Elastic constant C11 and mean nearest-neighbour distance for a set of crystals of three elements

We report the elastic constant C11 and mean nearest-neighbour distance of 17 crystals of three elements, calculated at the MACE-MPA-0 level with MACE 0.3.16.

| crystal | structure | C11 (GPa) | mean nearest-neighbour distance (Å) |
|---|---|---|---|
| Ni3PbC | Pm-3m | 232 | 2.1362 |
| Co4AgRh | P-6 | 228 | 2.5342 |
| Cu6PtRh | P-6m2 | 223 | 2.6056 |
| Fe6CoNi5 | P4/mmm | 211 | 2.5198 |
| Zn2In2O5 | P6_3/mmc | 209 | 2.0454 |
| ZnCo2Sn | P4/mmm | 196 | 2.5876 |
| Mg2In2O5 | P6_3/mmc | 192 | 2.0457 |
| TiCu2Mo | P4mm | 156 | 2.5903 |
| GaIn4P5 | R3m | 113 | 2.5282 |
| Al2SbAs | P3m1 | 97 | 2.5279 |
| TiAlMo | half-Heusler | 93 | 2.6334 |
| Zn4SeS3 | P-43m | 89 | 2.3823 |
| Al4InSb5 | R3m | 84 | 2.6978 |
| Ga4SiPb | R3m | 47 | 2.7285 |
| Na3TlTe3 | Pm-3m | 45 | 3.1741 |
| KPbBr3 | cubic perovskite | 43 | 3.2358 |
| KNaAu2 | P4/mmm | 22 | 3.1323 |

The highest elastic constant C11 in the table belongs to Ni3PbC (232 GPa), the lowest to KNaAu2 (22 GPa). The data show a tendency for elastic constant C11 to be lower where mean nearest-neighbour distance is larger. An exception is Cu6PtRh, whose mean nearest-neighbour distance of 2.6056 Å exceeds that of Zn4SeS3 (2.3823 Å), yet whose elastic constant C11 (223 GPa) is higher than that of Zn4SeS3 (89 GPa). The 3 crystals that contain cobalt have a mean elastic constant C11 of 212 GPa, the others 118 GPa. For Fe6CoNi5 and Al2SbAs, the mean nearest-neighbour distances almost coincide at 2.5198 Å and 2.5279 Å, while the elastic constants C11 are 211 GPa and 97 GPa.